For 12 films that contain selenium, mean nearest-neighbour distance, ionisation energy, minimum direct gap and surface energy were calculated with r2SCAN using the unnamed plane-wave code. The results are listed below.

```json
[
  {"crystal": "ZnHgTeSe(11-20)", "crystal structure": "P3m1", "film": "8.5 Å", "mean nearest-neighbour distance (Å)": 2.5405, "ionisation energy (eV)": 5.5, "minimum direct gap (eV)": 1.5, "surface energy (J/m²)": 0.1},
  {"crystal": "Sn2SeS(11-20)", "crystal structure": "R-3m", "film": "4.2 Å", "mean nearest-neighbour distance (Å)": 2.6597, "ionisation energy (eV)": 5.1, "minimum direct gap (eV)": 1.7, "surface energy (J/m²)": 0.1},
  {"crystal": "Ag2SnTe2Se(010)", "crystal structure": "Cmc2_1", "film": "13.4 Å", "mean nearest-neighbour distance (Å)": 2.6749, "ionisation energy (eV)": 5.1, "minimum direct gap (eV)": 0.6, "surface energy (J/m²)": 0.1},
  {"crystal": "PbSe(001)", "crystal structure": "rock salt", "film": "15.6 Å", "mean nearest-neighbour distance (Å)": 2.9511, "ionisation energy (eV)": 4.6, "minimum direct gap (eV)": 1.0, "surface energy (J/m²)": 0.2},
  {"crystal": "Cd5TeSeS3(11-20)", "crystal structure": "R3m", "film": "4.2 Å", "mean nearest-neighbour distance (Å)": 2.5164, "ionisation energy (eV)": 6.0, "minimum direct gap (eV)": 2.4, "surface energy (J/m²)": 0.3},
  {"crystal": "Ag2SeO4(001)", "crystal structure": "Fddd", "film": "6.3 Å", "mean nearest-neighbour distance (Å)": 1.8655, "ionisation energy (eV)": 6.9, "minimum direct gap (eV)": 1.6, "surface energy (J/m²)": 0.4},
  {"crystal": "In2AgAsSe2(100)", "crystal structure": "I-4m2", "film": "4.3 Å", "mean nearest-neighbour distance (Å)": 2.5462, "ionisation energy (eV)": 4.8, "minimum direct gap (eV)": 0.6, "surface energy (J/m²)": 0.4},
  {"crystal": "Pb2TeSe(001)", "crystal structure": "C2/m", "film": "7.3 Å", "mean nearest-neighbour distance (Å)": 2.9636, "ionisation energy (eV)": 4.2, "minimum direct gap (eV)": 0.6, "surface energy (J/m²)": 0.4},
  {"crystal": "MgCdSeS(11-20)", "crystal structure": "P3m1", "film": "4.2 Å", "mean nearest-neighbour distance (Å)": 2.4303, "ionisation energy (eV)": 6.6, "minimum direct gap (eV)": 3.3, "surface energy (J/m²)": 0.4},
  {"crystal": "Zn2BeTeSe2(11-20)", "crystal structure": "P3m1", "film": "9.9 Å", "mean nearest-neighbour distance (Å)": 2.3374, "ionisation energy (eV)": 5.8, "minimum direct gap (eV)": 2.5, "surface energy (J/m²)": 0.4},
  {"crystal": "Mg2Zn2SeS3(11-20)", "crystal structure": "P3m1", "film": "5.9 Å", "mean nearest-neighbour distance (Å)": 2.3333, "ionisation energy (eV)": 6.2, "minimum direct gap (eV)": 3.2, "surface energy (J/m²)": 0.6},
  {"crystal": "Mg2ZnCdSe4(100)", "crystal structure": "I-42m", "film": "8.9 Å", "mean nearest-neighbour distance (Å)": 2.4417, "ionisation energy (eV)": 6.1, "minimum direct gap (eV)": 0.7, "surface energy (J/m²)": 1.2}
]
```

Crystals with a larger mean nearest-neighbour distance mostly have a smaller minimum direct gap. Sn2SeS(11-20) and Mg2ZnCdSe4(100) do not fit this pattern. Mean nearest-neighbour distance is larger for Sn2SeS(11-20) (2.6597 Å against 2.4417 Å), while its minimum direct gap is larger (1.7 eV against 0.7 eV). A similar mean nearest-neighbour distance does not mean a similar minimum direct gap: Cd5TeSeS3(11-20) and In2AgAsSe2(100) have 2.5164 Å and 2.5462 Å, but 2.4 eV and 0.6 eV.